# Calculated formation energy, volume per atom and lattice parameter c for crystals of space group Imm2 that contain arsenic

Calculated with optB88-vdW in SIESTA 5.4.2, the formation energy, volume per atom and lattice parameter c of 7 crystals of space group Imm2 that contain arsenic are collected in the table below.

\begin{tabular}{lrrr}
\hline
crystal & formation energy (eV/atom) & volume per atom (Å³) & c (Å) \\
\hline
TaNbAs2 & -0.520 & 17.953 & 11.86 \\
TiSnAs2Se2 & -0.412 & 23.318 & 13.64 \\
TiSnAs2S2 & -0.571 & 21.192 & 13.82 \\
La2GaCo2As & -0.592 & 21.027 & 14.19 \\
La2GaNi2As & -0.776 & 21.245 & 14.78 \\
La2GaPt2As & -1.154 & 23.495 & 15.90 \\
La2GaPd2As & -1.025 & 23.510 & 15.98 \\
\hline
\end{tabular}

Crystals with a larger lattice parameter c mostly have a lower formation energy. Compared with TaNbAs2, TiSnAs2Se2 has the larger lattice parameter c (13.64 Å against 11.86 Å), yet its formation energy, at -0.412 eV/atom against -0.520 eV/atom, is higher. Lattice parameter c ranges from 11.86 Å for TaNbAs2 to 15.98 Å for La2GaPd2As. The series La2GaNi2As 14.78 Å, La2GaPd2As 15.98 Å, La2GaPt2As 15.90 Å changes one element down a group, yet the lattice parameter c does not move steadily either way. Lattice parameter c averages 15.21 Å among the 4 crystals that contain lanthanum and 13.11 Å among the others.